Calculated volume per atom, elastic constant C33 and minimum optical phonon frequency for crystals of space group I4/mmm

I used UPET 0.3.1 with PET-OMat-S to calculate the volume per atom, elastic constant C33 and minimum optical phonon frequency of the 19 crystals of space group I4/mmm in this table.

| crystal | volume per atom (Å³) | C33 (GPa) | min. optical phonon at Γ (cm⁻¹) |
|---|---|---|---|
| Pt5B | 14.640 | 281.3 | 20.3 |
| ZrNb2CN2 | 11.648 | 486.7 | 139.4 |
| Ta8Co | 17.385 | 257.1 | 83.9 |
| InCuPd2 | 15.680 | 171.5 | 112.7 |
| Ba3Sn2O7 | 16.095 | 193.4 | 67.0 |
| Zn5Te4S | 24.131 | 25.3 | −132.8 |
| Al2Ni5Pd | 11.909 | 237.3 | 96.7 |
| Sc2TiS4Cl2 | 28.870 | 86.7 | −51.6 |
| NiCuSn | 15.031 | 173.0 | 94.3 |
| LaYB8C4 | 9.264 | 589.4 | −123.1 |
| Co5Ni4 | 10.780 | 255.5 | 163.2 |
| YAl8Ni4 | 14.413 | 234.2 | 94.8 |
| Y2Sc3N5 | 12.911 | 332.3 | 118.4 |
| Mn2Co3Pt2 | 12.219 | 263.3 | 69.7 |
| Sr2MnS4 | 22.929 | 103.4 | −50.0 |
| Hf2VC3 | 11.469 | 518.9 | 134.4 |
| V3Cu2 | 12.894 | 260.6 | 134.5 |
| V3Ni2 | 12.188 | 301.8 | 110.5 |
| TaW2N3 | 10.915 | 290.7 | −69.7 |

Of all entries, LaYB8C4 comes out with the highest elastic constant C33 (589.4 GPa). The lowest elastic constant C33 is that of Zn5Te4S, at 25.3 GPa. On the whole, the elastic constant C33 is lower where the volume per atom is larger. One pair that does not fit is Y2Sc3N5 (volume per atom 12.911 Å³, elastic constant C33 332.3 GPa) and Co5Ni4 (volume per atom 10.780 Å³, elastic constant C33 255.5 GPa). The volume per atom of Y2Sc3N5 is larger, and still its elastic constant C33 is higher. Likewise, Pt5B does not follow the trend when set against Al2Ni5Pd: with 14.640 Å³ its volume per atom is larger than the 11.909 Å³ of Al2Ni5Pd, and still its elastic constant C33 is higher (281.3 GPa vs. 237.3 GPa). Averaged over the 3 crystals that contain carbon, the elastic constant C33 is 531.7 GPa. For the rest it is 216.7 GPa.

I list imaginary phonon frequencies as negative numbers here. Wherever one appears, the structure is not stable as it stands.